For this part of the work we calculated the maximum gap near the Fermi level and maximum atomic spin moment of 11 point defects in crystals that contain silicon, using rSCAN as implemented in VASP 6.6.1, and the results are collected in the table below. All calculations start from structures that had previously been relaxed with r2SCAN.

| crystal | crystal structure | defect | max. gap near the Fermi level (eV) | max. spin moment of an atom (μB) |
|---|---|---|---|---|
| SiO2 | P3_221 | Ga-doped, cell of 27 atoms | 5.849 | 0.20 |
| CaLi2SiO4 | I-42m | Ca-on-Li antisite, cell of 32 atoms | 5.509 | 0.22 |
| Y2Si2O7 | C2/m | Sr-doped, cell of 33 atoms | 5.253 | 0.23 |
| Si3SnO8 | Cmmm | Si vacancy (site 1 of 2), cell of 23 atoms | 3.808 | 0.54 |
| Mg2SiO4 | P-3m1 | Bi-doped, cell of 42 atoms | 3.101 | 0.27 |
| Cs2SiF6 | Fm-3m | Cu interstitial, cell of 37 atoms | 2.183 | 0.34 |
| SrSiO3 | C2/c | Sb-doped, cell of 30 atoms | 1.749 | 0.27 |
| MgSiN2 | I-42d | N interstitial, cell of 33 atoms | 1.305 | 0.46 |
| ZrHfSi2O8 | P-4m2 | 12.5% N | 1.034 | 0.58 |
| HfSi2Ge2SnN8 | P1 | Ge vacancy (site 1 of 2), cell of 27 atoms | 0.905 | 0.51 |
| Ni2SiO4 | spinel | 12.5% C | 0.294 | 1.67 |

The maximum atomic spin moment ranges from 0.20 μB for Ga-doped SiO2 up to 1.67 μB for Ni2SiO4 with 12.5% C. In most cases, the crystals whose maximum atomic spin moment is larger are those whose maximum gap near the Fermi level is smaller. This tendency does not hold everywhere. The Si vacancy in Si3SnO8 has a larger maximum atomic spin moment than Sb-doped SrSiO3 (0.54 μB against 0.27 μB), yet its maximum gap near the Fermi level of 3.808 eV is larger than the 1.749 eV of Sb-doped SrSiO3.